Listed: work function and density of states near the Fermi level of 11 films that contain aluminium, computed with AM05 in SIESTA. Prior to these calculations, all structures had been relaxed with PBEsol.

| crystal | crystal structure | film | work function (eV) | DOS within 0.2 eV of the Fermi level (states/eV per atom) |
|---|---|---|---|---|
| YAlSi(100) | Cmcm | 4.0 Å | 3.2 | 0.47 |
| HfAlPd(110) | half-Heusler | 6.5 Å | 3.5 | 1.04 |
| Zr2AlN(10-10) | P6_3/mmc | 5.6 Å | 3.5 | 0.73 |
| TiAl(110) | Pmmm | 9.5 Å | 3.9 | 1.13 |
| MgAl4(001) | C2/m | 18.7 Å | 4.0 | 0.43 |
| AlCu(10-10) | R-3m | 7.1 Å | 4.1 | 0.27 |
| Al4Ni3(001) | C2/m | 9.1 Å | 4.2 | 0.54 |
| Al2Cu(110) | Pmmm | 4.3 Å | 4.2 | 0.49 |
| Al2CuPt(001) | P2_1 | 14.5 Å | 4.4 | 0.29 |
| VAlFeCo(110) | F-43m | 8.0 Å | 4.5 | 0.82 |
| AlNi(110) | CsCl type | 16.2 Å | 4.6 | 0.48 |

TiAl(110) has the highest density of states near the Fermi level in the table, at 1.13 states/eV per atom. AlCu(10-10) has the lowest, at 0.27 states/eV per atom. Knowing the density of states near the Fermi level of a crystal here says little about its work function.